### Comparison of volume per atom and basal-plane Drude plasma energy across crystals that contain titanium

For 11 crystals that contain titanium, the volume per atom and basal-plane Drude plasma energy were calculated with r2SCAN, using the unnamed plane-wave code, and the results are collected in the following table.

| crystal | structure | volume per atom (Å³) | basal-plane Drude plasma energy (eV) |
|---|---|---|---|
| TiN | R3m | 9.6 | 1.9 |
| Ti3MoGe2 | P-3m1 | 15.3 | 2.9 |
| Ti3MoSi2 | P-3m1 | 14.8 | 3.1 |
| TiN | NiAs type | 9.8 | 3.6 |
| Ti3Cu2Mo | P-3m1 | 14.7 | 3.7 |
| TiAl4Cu | I4/mmm | 18.5 | 4.0 |
| TiVC | P4/nmm | 11.6 | 4.5 |
| Sc2TiN3 | P-3m1 | 10.6 | 5.0 |
| TiVN | P4/nmm | 11.0 | 5.2 |
| TiN | P6_3/mmc | 11.1 | 5.3 |
| Ti2Mo | I4/mmm | 16.4 | 5.5 |

The volume per atom and the basal-plane Drude plasma energy appear to vary independently of each other in this set. Of the crystals listed, Ti2Mo has the highest basal-plane Drude plasma energy (5.5 eV), while TiN (R3m) has the lowest basal-plane Drude plasma energy (1.9 eV).